This table holds calculated density and volume per atom for 6 crystals of the CsCl type. I ran the calculations in the unnamed plane-wave code at the revPBE+D3(BJ) level. The mean atomic mass is listed for reference and follows from the formula alone.

| crystal | density (g/cm³) | mean atomic mass (u) | volume per atom (Å³) |
|---|---|---|---|
| AlRu | 8.22 | 64 | 12.94 |
| HfPd | 13.37 | 142 | 17.70 |
| TiCo | 7.08 | 53 | 12.52 |
| LiO | 2.62 | 11 | 7.27 |
| AlNi | 6.21 | 43 | 11.45 |
| TiNi | 6.90 | 53 | 12.83 |

Crystals with a larger volume per atom mostly have a higher mean atomic mass as well. The volume per atom ranges from 7.27 Å³ for LiO to 17.70 Å³ for HfPd.